# A worked example: maximum atomic spin moment and gap between filled and empty levels in point defects in crystals that contain magnesium

We calculated the maximum atomic spin moment and gap between filled and empty levels of 6 point defects in crystals that contain magnesium with revPBE, running the calculations in SIESTA. The table gathers the results. The structures used here were relaxed beforehand with LDA, another method.

| crystal | crystal structure | defect | max. spin moment of an atom (μB) | gap between filled and empty levels (eV) |
|---|---|---|---|---|
| MgZnO2 | R-3m | Ni-doped, cell of 28 atoms | 1.6 | 2.00 |
| Mg2SiSnN4 | I-4 | Mg vacancy (site 2 of 2), cell of 31 atoms | 0.5 | 0.00 |
| Mg2TiGeO6 | R3 | Bi-doped, cell of 40 atoms | 0.2 | 0.26 |
| MgSiO3 | C2/m | N-doped, cell of 30 atoms | 0.7 | 0.71 |
| MgTiBi2O6 | R3 | Bi vacancy (site 2 of 2), cell of 29 atoms | 0.2 | 0.00 |
| Mg4Se3S | R3m | Mg vacancy (site 2 of 4), cell of 31 atoms | 0.5 | 0.32 |

There is a tendency here, though not a strict law. A larger gap between filled and empty levels generally goes with a larger maximum atomic spin moment. Not every pair follows this rule. Bi-doped Mg2TiGeO6 has a larger gap between filled and empty levels than the Mg vacancy in Mg2SiSnN4 (0.26 eV against 0.00 eV), yet its maximum atomic spin moment is smaller: 0.2 μB against 0.5 μB.